Formation energy and degree of spin polarisation near the Fermi level of crystals of space group R-3m

Here we compare 17 crystals of space group R-3m by their formation energy and degree of spin polarisation near the Fermi level. Every value comes from an r2SCAN calculation in VASP.

| crystal | formation energy (eV/atom) | degree of spin polarisation (%) |
|---|---|---|
| AlRuBi2O6 | -1.61 | 100.0 |
| MnPdO2 | -1.46 | 43.1 |
| MnPtO2 | -1.41 | 73.0 |
| Hf2Cr3CN4 | -1.07 | 12.8 |
| Al2FeCo4W | -0.33 | 98.5 |
| CrAl2FeCo4 | -0.31 | 53.5 |
| TiAl3Co3Mo | -0.21 | 25.8 |
| TiAl3Co3W | -0.17 | 32.0 |
| GaFe6Si | -0.13 | 52.5 |
| FePd | -0.03 | 69.0 |
| FeNi | 0.00 | 70.0 |
| NiPd | 0.03 | 49.5 |
| CoCu4 | 0.05 | 33.9 |
| CdFe6Si | 0.08 | 41.0 |
| NiAu | 0.20 | 72.7 |
| NiAg | 0.32 | 63.0 |
| CoAg | 0.41 | 50.0 |

The degree of spin polarisation near the Fermi level and the formation energy show no clear relation in this table. MnPtO2 and NiAu have nearly the same degree of spin polarisation near the Fermi level, 73.0 % and 72.7 %, but clearly different formation energies, -1.41 eV/atom and 0.20 eV/atom.